Calculated maximum gap near the Fermi level and distance to the site's neighbours of point defects in crystals that contain tantalum

The following values of maximum gap near the Fermi level and distance to the site's neighbours were computed for 8 point defects in crystals that contain tantalum. All calculations were performed with PBE in VASP.

```
crystal    crystal structure                      defect  max. gap near the Fermi level (eV)  mean distance to neighbours (Å)
Y2TaNbO8                  C2  Al-doped, cell of 24 atoms                                 3.5                           2.4555
TaAlO4                  Pbcn                    6.25% Cl                                 3.2                           2.3934
Ta3NbO10                  Cm   F-doped, cell of 28 atoms                                 2.1                           2.2069
TaNbO5                  Pmm2  Ti-doped, cell of 28 atoms                                 1.8                           1.9825
ScTaPb2O6               Amm2  Al-doped, cell of 30 atoms                                 1.9                           1.8418
LaYTa2O8                  P2   W-doped, cell of 24 atoms                                 2.9                           2.0264
Ta2O5                   Pmmn                        5% F                                 2.2                           2.0971
LuTaO4                  P2/c  Ir-doped, cell of 24 atoms                                 2.1                           1.9988
```

Of the crystals listed, Al-doped Y2TaNbO8 has the largest distance to the site's neighbours (2.4555 Å), while Al-doped ScTaPb2O6 has the smallest distance to the site's neighbours (1.8418 Å). As a rule, though not without exceptions, the maximum gap near the Fermi level is larger for those crystals whose distance to the site's neighbours is larger. An exception to this is found in F-doped Ta3NbO10 and W-doped LaYTa2O8. The distance to the site's neighbours of F-doped Ta3NbO10 is larger (2.2069 Å against 2.0264 Å), yet its maximum gap near the Fermi level is smaller, at 2.1 eV compared with 2.9 eV.